Each of the 12 films with (010) faces that contain silicon below appears with its work function and density of states near the Fermi level, computed with r2SCAN in the unnamed plane-wave code.

```
crystal           crystal structure                     film  work function (eV)  DOS within 0.2 eV of the Fermi level (states/eV per atom)
LaSi(010)                      Pnma                    7.9 Å               2.776                                                       0.61
Ba5CaAl4Si4(010)                  –  10 Å, Ca at the surface               2.827                                                       0.59
Ba5SrAl4Si4(010)                  –  10 Å, Sr at the surface               2.876                                                       0.60
Th2SiGe(010)                 Pmc2_1                   11.7 Å               3.314                                                       0.84
Sc2Pt3Si2(010)                 Pbam                   13.0 Å               3.648                                                       0.38
CoNi2RuSi4(010)                   –  12 Å, Ru at the surface               4.175                                                       0.34
TiSiGe(010)                    Fdd2                    4.3 Å               4.183                                                       0.64
NiPdSiGe(010)                Pmc2_1                    5.9 Å               4.241                                                       0.49
Co2NiPtSi4(010)                   –  12 Å, Ni at the surface               4.524                                                       0.28
CoPtSi2(010)                      –  12 Å, Pt at the surface               4.701                                                       0.29
NiPtSi2(010)                 Pmc2_1                   22.9 Å               4.713                                                       0.36
Si7C(010)                        Cm                    9.1 Å               4.996                                                       0.23
```

Of all entries, Th2SiGe(010) has the highest density of states near the Fermi level (0.84 states/eV per atom) and Si7C(010) the lowest (0.23 states/eV per atom). There is a tendency for the density of states near the Fermi level to be lower where the work function is larger. This does not hold for TiSiGe(010) and Ba5CaAl4Si4(010). The work function of TiSiGe(010) is larger (4.183 eV against 2.827 eV), while its density of states near the Fermi level is higher (0.64 states/eV per atom against 0.59 states/eV per atom). The 3 crystals that contain germanium have a mean density of states near the Fermi level of 0.66 states/eV per atom, while the others average 0.41 states/eV per atom. A close match in work function does not mean a close match in density of states near the Fermi level: CoNi2RuSi4(010) and TiSiGe(010) have 4.175 eV and 4.183 eV, but 0.34 states/eV per atom and 0.64 states/eV per atom.